**Table of density, volume per atom and formation energy for crystals of space group I-4m2**

This table collects calculated density, volume per atom and formation energy for 8 crystals of space group I-4m2, obtained with PBE in VASP.

```
crystal      density (g/cm³)  volume per atom (Å³)  formation energy (eV/atom)
PbSb                    8.62                31.674                        0.05
Ga2GeTe4                6.08                28.168                       -0.06
GeBi2Te2Se2             6.74                31.801                       -0.12
Ga5Sb4As                5.27                28.718                       -0.18
MgCuPCl                 3.40                18.813                       -0.48
Cd5Se3S2                5.07                28.279                       -0.62
MgCdNi4O8               5.51                10.749                       -1.08
VInO4                   4.85                13.107                       -1.87
```

Of all entries, PbSb has the highest density, 8.62 g/cm³, and MgCuPCl the lowest, 3.40 g/cm³. The density generally follows the formation energy: a higher formation energy mostly comes with a higher density. Compare MgCuPCl and MgCdNi4O8: the formation energy is -0.48 eV/atom for MgCuPCl and -1.08 eV/atom for MgCdNi4O8, yet the density of MgCuPCl, 3.40 g/cm³, is lower than that of MgCdNi4O8, 5.51 g/cm³.